The table lists volume per atom and effective hole mass for 11 crystals of space group P-43m, all computed with r2SCAN in GPAW.

| crystal | volume per atom (Å³) | hole mass (mₑ) |
|---|---|---|
| ZrTi3Pd4Sn4 | 20.08 | 0.789 |
| NaLi3TiSe4 | 26.13 | 1.546 |
| Cu4I3Cl | 25.60 | 0.585 |
| Ga3AlAs4 | 22.91 | 0.159 |
| Ga3BP4 | 18.09 | 0.300 |
| B4As3N | 11.53 | 0.240 |
| AlIn3P4 | 24.25 | 0.257 |
| Zr3TiPd4Sn4 | 20.98 | 0.618 |
| AlGa3P4 | 20.57 | 0.261 |
| Zn4TeSe3 | 23.98 | 0.261 |
| In3BP4 | 21.51 | 0.456 |

The effective hole mass ranges from 0.159 mₑ for Ga3AlAs4 to 1.546 mₑ for NaLi3TiSe4. In this set, the effective hole mass shows no clear trend with the volume per atom. Averaged over the 3 crystals that contain titanium, the effective hole mass is 0.984 mₑ, against 0.315 mₑ for the rest. Keep in mind that this type of calculation doesn't establish that every crystal listed can be made. Some are hypothetical.